### Computed minimum optical phonon frequency and density for crystals of three elements

The 8 crystals of three elements in the table below were treated with LDA in SIESTA, and their calculated minimum optical phonon frequency and density are listed. It should be borne in mind that the mean atomic mass is determined by the formula and not by the calculations.

```
crystal                min. optical phonon at Γ (cm⁻¹)  mean atomic mass (u)  density (g/cm³)
Al2CuAg (P2/m)                                  110.44                 56.34              6.5
PtSnS4 (P2/m)                                   104.10                 73.67              6.4
GaAlSb2 (P3m1)                                   42.37                 85.06              5.0
SnSiO4 (P321)                                  −105.15                 35.13              3.0
GaAlAs2 (P-4m2)                                  84.17                 61.64              4.5
NaTaSe3 (R3c)                                    37.32                 88.17              6.3
ScNiSb (half-Heusler)                           216.45                 75.14              7.0
LiNbO2 (P6_3/mmc)                                77.56                 32.96              5.9
```

The highest minimum optical phonon frequency in the table is that of ScNiSb (216.45 cm⁻¹), and the lowest is that of SnSiO4 (−105.15 cm⁻¹). A higher minimum optical phonon frequency is, on the whole, accompanied by a higher density. GaAlAs2 and NaTaSe3 depart from this pattern: with 84.17 cm⁻¹ against 37.32 cm⁻¹, GaAlAs2 has the higher minimum optical phonon frequency, yet its density of 4.5 g/cm³ is lower than the 6.3 g/cm³ found for NaTaSe3. The volumes obtained with LDA tend to be slightly smaller than measured ones, so the densities are correspondingly slightly overestimated. By convention, imaginary phonon frequencies are reported here as negative numbers, and their appearance signals that the structure is not stable in this form.